The table below gives the band gap and net spin moment per atom for 10 sheets that contain chlorine, all of them calculated with HSE06 in VASP. All calculations start from structures that I relaxed previously with PBEsol.

| crystal | band gap (eV) | net moment per atom (μB) |
|---|---|---|
| MnCl2 | 4.5 | 1.7 |
| Cr3InCl4O4 | 3.7 | 0.8 |
| NiBrCl | 3.4 | 0.7 |
| GaFeCl2O2 | 3.3 | 0.0 |
| VCrBr5Cl | 2.6 | 0.6 |
| FeICl | 0.0 | 1.3 |
| Fe2AsCl | 0.0 | 1.5 |
| CuBrCl | 0.0 | 0.3 |
| Fe2BiCl | 0.0 | 1.5 |
| Fe2PCl | 0.0 | 1.5 |

The calculated net spin moment per atom is smallest for GaFeCl2O2, with 0.0 μB, and largest for MnCl2, with 1.7 μB. Across this set, the band gap does not follow the net spin moment per atom in any clear way. Splitting the table, the 3 crystals that contain bromine average 0.5 μB in net spin moment per atom, while the others average 1.2 μB.